**Calculated volume per atom, lattice parameter c and minimum optical phonon frequency of crystals of the CdI2 type**

Listed here are 8 crystals of the CdI2 type together with their volume per atom, lattice parameter c and minimum optical phonon frequency. All values were obtained from rev-vdW-DF2 calculations carried out in VASP 6.6.1.

| crystal | volume per atom (Å³) | c (Å) | min. optical phonon at Γ (cm⁻¹) |
|---|---|---|---|
| HfO2 | 13.9 | 4.61 | 286 |
| HfSe2 | 24.8 | 6.17 | 94 |
| PtTe2 | 25.1 | 5.24 | 100 |
| NiTe2 | 22.6 | 5.26 | 80 |
| SnTe2 | 31.3 | 5.70 | 100 |
| PdTe2 | 24.7 | 5.16 | 71 |
| BaSn2 | 35.3 | 5.48 | 89 |
| CoN2 | 8.4 | 3.88 | -253 |

Among these crystals, BaSn2 shows the largest volume per atom (35.3 Å³), while CoN2 shows the smallest (8.4 Å³). There is a general tendency for the lattice parameter c to be larger when the volume per atom is larger. Compared with HfSe2, BaSn2 has a larger volume per atom (35.3 Å³ versus 24.8 Å³) but a smaller lattice parameter c (5.48 Å versus 6.17 Å), contrary to the general pattern. Along NiTe2 22.6 Å³, PdTe2 24.7 Å³, PtTe2 25.1 Å³, where a single element is exchanged for the one below it in the periodic table, every step brings an increase in volume per atom. In the table of phonon frequencies, a negative value denotes an imaginary frequency, which indicates that the structure is not stable in this form.